Table: density, density of states near the Fermi level and volume per atom for crystals of four elements

In Quantum ESPRESSO 7.5, we ran PBE calculations on 10 crystals of four elements. The table holds the resulting density, density of states near the Fermi level and volume per atom. The mean atomic mass is not a calculated result. It follows directly from the formula.

| crystal | density (g/cm³) | DOS within 0.2 eV of the Fermi level (states/eV per atom) | mean atomic mass (u) | volume per atom (Å³) |
|---|---|---|---|---|
| La2ZnAgSb4 (P-4m2) | 7.301 | 0.21 | 117.26 | 26.7 |
| Sr2LaTaAs4 (C2/m) | 6.187 | 0.21 | 99.35 | 26.7 |
| NiPd2PtGe4 (Pm) | 9.846 | 0.33 | 94.64 | 16.0 |
| CaAl2SiPb (P3m1) | 4.478 | 0.25 | 65.87 | 24.4 |
| Cs2AgPdF6 (Fm-3m) | 5.429 | 0.42 | 59.41 | 18.2 |
| Zr2HfTiN4 (Pmm2) | 8.419 | 0.37 | 58.10 | 11.5 |
| Ti4InSbC2 (P-6m2) | 6.192 | 0.44 | 56.51 | 15.2 |
| CaZrSi2Ge2 (Imm2) | 4.532 | 0.44 | 55.46 | 20.3 |
| Ga3InAsN3 (P3m1) | 5.911 | 0.12 | 55.12 | 15.5 |
| BaYCu2O5 (P4/mmm) | 6.268 | 0.48 | 48.15 | 12.8 |

Now compare mean atomic mass and volume per atom. Crystals with a higher mean atomic mass mostly have a larger volume per atom as well. This is a tendency, not a strict rule. Here is a case that breaks the rule. Zr2HfTiN4 has a mean atomic mass of 58.10 u, Ga3InAsN3 one of 55.12 u. So the mean atomic mass is higher for Zr2HfTiN4. Its volume per atom is 11.5 Å³, though, and that is smaller than 15.5 Å³ for Ga3InAsN3.